Crystals that contain zinc: band gap, volume per atom and formation energy

This table contains 8 crystals that contain zinc together with their band gap, volume per atom and formation energy, each calculated with AM05 as implemented in SIESTA.

| crystal | band gap (eV) | volume per atom (Å³) | formation energy (eV/atom) |
|---|---|---|---|
| Ca3ZnO4 (Pm-3m) | 1.29 | 12.79 | -2.61 |
| MgZnSiO4 (Imma) | 3.13 | 9.62 | -2.44 |
| Mg3ZnO4 (R-3m) | 3.24 | 9.60 | -2.42 |
| MgZn2O3 (C222_1) | 1.63 | 11.97 | -1.83 |
| MgZn2Hg2O5 (C2/m) | 0.00 | 11.55 | -1.16 |
| Ca2ZnTe3 (P6_322) | 0.00 | 29.36 | -1.06 |
| ZnHg4Se3S2 (Imm2) | 0.00 | 26.63 | -0.36 |
| TiTaZnSi (Fmmm) | 0.00 | 14.75 | -0.35 |

Among the listed crystals, the formation energy is highest for TiTaZnSi (-0.35 eV/atom) and lowest for Ca3ZnO4 (-2.61 eV/atom). The formation energy tends to decrease as the band gap increases: crystals whose band gap is larger mostly have a lower formation energy. Although the band gap of Mg3ZnO4 (3.24 eV) is larger than that of Ca3ZnO4 (1.29 eV), the formation energy of Mg3ZnO4 (-2.42 eV/atom) is higher than that of Ca3ZnO4 (-2.61 eV/atom). The mean formation energy is -2.09 eV/atom over the 5 entries that contain oxygen and -0.59 eV/atom over all other entries.

The band gaps obtained with AM05 tend to fall below the measured ones.